### Point defects in crystals that contain nickel compared by distance to the site's neighbours and change in volume per atom

Each row of the table is one of 8 point defects in crystals that contain nickel, and the columns give the distance to the site's neighbours and change in volume per atom. These values were obtained by calculation with PBEsol in the unnamed code.

| crystal | crystal structure | defect | mean distance to neighbours (Å) | change in volume (%) |
|---|---|---|---|---|
| Al7Ni | I4/mmm | 3.57% Ga | 2.8322 | 0.050 |
| Ni3Au3Sn2 | R-3m | 16.7% Zn | 2.6092 | -1.994 |
| Ni3Pt | Cmmm | 4.17% Cu | 2.5672 | 0.227 |
| FeNi | R-3m | Al-doped, cell of 32 atoms | 2.5093 | 0.615 |
| NiCu | R-3m | 25% Li | 2.4839 | 0.725 |
| Ni2SiO4 | spinel | Se-doped, cell of 28 atoms | 2.2162 | 6.136 |
| FeNiB2 | I-4m2 | 10% Cu | 2.2142 | 0.456 |
| GeNi2O4 | spinel | In-doped, cell of 28 atoms | 2.1444 | 3.645 |

As a rough rule, crystals with a larger distance to the site's neighbours tend to have a smaller change in volume per atom. The trend breaks for NiCu with 25% Li and FeNiB2 with 10% Cu: NiCu with 25% Li has a larger distance to the site's neighbours (2.4839 Å, against 2.2142 Å for FeNiB2 with 10% Cu), but the change in volume per atom of NiCu with 25% Li is larger, at 0.725 % against 0.456 %. Compare Se-doped Ni2SiO4 and FeNiB2 with 10% Cu. Their distance to the site's neighbours is almost identical (2.2162 Å and 2.2142 Å), while their change in volume per atom differs clearly (6.136 % and 0.456 %).